For 11 films that contain lead, the mean nearest-neighbour distance, electron affinity and band gap were calculated with PBE using VASP. The results are given in the table.

```
crystal           crystal structure    film  mean nearest-neighbour distance (Å)  electron affinity (eV)  band gap (eV)
SiPbC2(11-20)                P6_3mc   5.1 Å                               1.8441                     4.2           0.29
MgPbTeSe(11-20)                 R3m   6.4 Å                               2.7519                     3.9           0.79
CdPbSeS(10-10)               P6_3mc  10.7 Å                               2.6806                     3.9           1.49
MgPb2Te2Se(110)                I4mm   9.4 Å                               2.9171                     3.8           0.74
Mg3SnPb2Se6(010)               C2/m  12.4 Å                               2.6966                     3.5           0.86
Pb5Se4S(010)                   Immm  12.4 Å                               2.8694                     3.4           1.07
SnPb2SeS2(11-20)               P3m1   8.5 Å                               2.7304                     3.4           1.05
Pb3TeSeS(11-20)                P3m1   4.4 Å                               2.8262                     3.3           1.55
PbS(001)                  rock salt  12.1 Å                               2.7453                     3.1           1.37
SnPb4S5(11-20)                 R-3m   4.2 Å                               2.7023                     3.1           1.56
PbF2(111)                  fluorite   6.9 Å                               2.4489                     2.1           4.50
```

The largest electron affinity in the table is found for SiPbC2(11-20), with 4.2 eV. The smallest electron affinity is that of PbF2(111), with 2.1 eV. With some exceptions, the crystals with a larger band gap are those with a smaller electron affinity. Although the band gap of CdPbSeS(10-10) (1.49 eV) is larger than that of SnPb2SeS2(11-20) (1.05 eV), the electron affinity of CdPbSeS(10-10) (3.9 eV) is larger than that of SnPb2SeS2(11-20) (3.4 eV).